This section collects the refractive index, band gap, effective electron mass and birefringence of 13 crystals that contain strontium. Every value was obtained from PBEsol calculations carried out in VASP 6.6.1. Compared with measurement, band gaps from PBEsol are usually too small.

```
crystal                    long-wavelength refractive index  band gap (eV)  electron mass (mₑ)  birefringence, extraordinary less ordinary index
KSrSiO3F (P-6m2)                                       1.57          2.918                0.57                                            -0.073
Sr2ClF3 (Pn-3m)                                        1.58          5.798                0.50                                             0.000
SrIF (P4/nmm)                                          1.92          4.314                0.38                                            -0.097
Ba2SrTeO6 (R-3)                                        1.99          3.401                0.47                                            -0.018
SrHfO3 (cubic perovskite)                              2.11          3.687                0.46                                             0.000
SrHfO3 (I4/mcm)                                        2.11          4.073                0.62                                             0.033
Ba2SrWO6 (R-3)                                         2.12          2.975                0.80                                            -0.011
SrLaGaO4 (I4mm)                                        2.13          3.256                0.64                                             0.048
Na2SrGeS4 (I-42m)                                      2.14          2.465                0.51                                             0.051
Sr2HfPbO6 (Fm-3m)                                      2.17          2.595                0.32                                             0.000
BaSr2ZrTi2O9 (P-3m1)                                   2.40          2.151                0.58                                            -0.005
Sr4Te3S (Pm-3m)                                        2.44          1.671                0.34                                             0.000
NaSrAs (half-Heusler)                                  2.56          1.275                0.17                                             0.000
```

Of the crystals listed, NaSrAs has the highest refractive index (2.56), while the lowest refractive index belongs to KSrSiO3F (1.57). On the whole, the refractive index runs against the band gap, with crystals of larger band gap mostly showing a lower refractive index. Comparing SrHfO3 (I4/mcm) with KSrSiO3F shows a departure from the tendency: SrHfO3 (I4/mcm) has the larger band gap (4.073 eV versus 2.918 eV) but the higher refractive index (2.11 versus 1.57). For KSrSiO3F and Ba2SrWO6, the band gap takes almost the same value (2.918 eV and 2.975 eV), whereas the refractive index clearly does not (1.57 and 2.12). Separating the table into the 3 crystals that contain fluorine and the rest gives mean values of the refractive index of 1.69 and 2.22 respectively.